HSEsol calculations performed in the unnamed code provide the band gaps of the 13 crystals that contain bismuth collected here. The calculations were performed on structures relaxed beforehand with PBEsol. No calculation is needed for the mean atomic mass, which follows from the composition given by the formula.

| crystal | structure | band gap (eV) | mean atomic mass (u) |
|---|---|---|---|
| AlBiO3 | R3c | 3.935 | 57 |
| ScFeBi2O6 | R3 | 3.433 | 61 |
| SrBiSbO6 | P312 | 3.204 | 57 |
| In2Ag3BiO6 | C2/m | 2.927 | 72 |
| TaBiO4 | Cmmm | 2.800 | 76 |
| InBiF4 | Cmmm | 2.026 | 67 |
| NbBiO4 | P-4m2 | 1.526 | 61 |
| VBiSe4 | P2_1/m | 1.413 | 96 |
| Ba3Bi2O6 | I4/mmm | 0.947 | 84 |
| LuAlBi2O6 | P4/mmm | 0.467 | 72 |
| Zr4Bi4C | I4/mmm | 0.000 | 135 |
| Ga4In4Bi3SbAs4 | R3m | 0.000 | 112 |
| GaBi | zinc blende | 0.000 | 139 |

A higher mean atomic mass is, for most entries, accompanied by a smaller band gap. One exception concerns In2Ag3BiO6 and NbBiO4. The mean atomic mass is higher for In2Ag3BiO6 (72 u) than for NbBiO4 (61 u), whereas the band gap is larger for In2Ag3BiO6 (2.927 eV) than for NbBiO4 (1.526 eV).